### Results for crystals that contain molybdenum: formation energy, elastic constant C11 and volume per atom

Listed below are 17 crystals that contain molybdenum together with their formation energy, elastic constant C11 and volume per atom. Each value comes from a calculation with PBE in the unnamed plane-wave code. The calculations do not establish that every crystal here can be made, and a few exist only on paper.

| crystal | formation energy (eV/atom) | C11 (GPa) | volume per atom (Å³) |
|---|---|---|---|
| In7Mo (Im-3m) | 0.329 | 51.30 | 24.30 |
| Cs2NaMoF6 (Fm-3m) | −2.637 | 51.60 | 18.22 |
| CsScMo2O8 (P-3m1) | −2.457 | 75.37 | 20.96 |
| Hf2TiMo (Heusler) | 0.048 | 171.85 | 19.16 |
| In2MoO6 (P4_2/mnm) | −1.647 | 199.22 | 12.72 |
| Zn3Mo (Cu3Au type) | −0.031 | 210.89 | 14.41 |
| TiIn2MoO6 (P4/mmm) | −1.766 | 286.20 | 12.51 |
| TiAu2MoO6 (P4/mmm) | −1.254 | 310.00 | 12.12 |
| CuAg2Mo2 (I4mm) | 0.400 | 310.18 | 15.59 |
| K2IrMoO6 (P4/mmm) | −1.511 | 314.59 | 12.27 |
| MoSiGe (I4mm) | −0.290 | 338.50 | 14.46 |
| K2OsMoO6 (P4/mmm) | −1.658 | 371.16 | 12.16 |
| Co6MoSi6 (P6/mmm) | −0.465 | 386.44 | 11.64 |
| HfMoCN (P-3m1) | −0.423 | 414.86 | 11.50 |
| TiMo2N3 (P-3m1) | −0.771 | 540.20 | 9.94 |
| MoN (NiAs type) | −0.387 | 545.51 | 10.06 |
| WMoO6 (P4/mmm) | −1.989 | 577.61 | 13.96 |

The elastic constant C11 ranges from 51.30 GPa for In7Mo to 577.61 GPa for WMoO6. In most cases, a higher elastic constant C11 goes together with a smaller volume per atom. Compare WMoO6 and TiAu2MoO6: the elastic constant C11 is higher for WMoO6 (577.61 GPa as opposed to 310.00 GPa), yet the volume per atom of WMoO6 is larger, at 13.96 Å³ against 12.12 Å³. The same departure from the tendency is seen for CuAg2Mo2 relative to In2MoO6. CuAg2Mo2 has a higher elastic constant C11, 310.18 GPa as opposed to 199.22 GPa. Its volume per atom is nevertheless larger, at 15.59 Å³ compared with 12.72 Å³ for In2MoO6. The 3 crystals that contain nitrogen have a mean elastic constant C11 of 500.19 GPa. For the others, the mean is 261.06 GPa.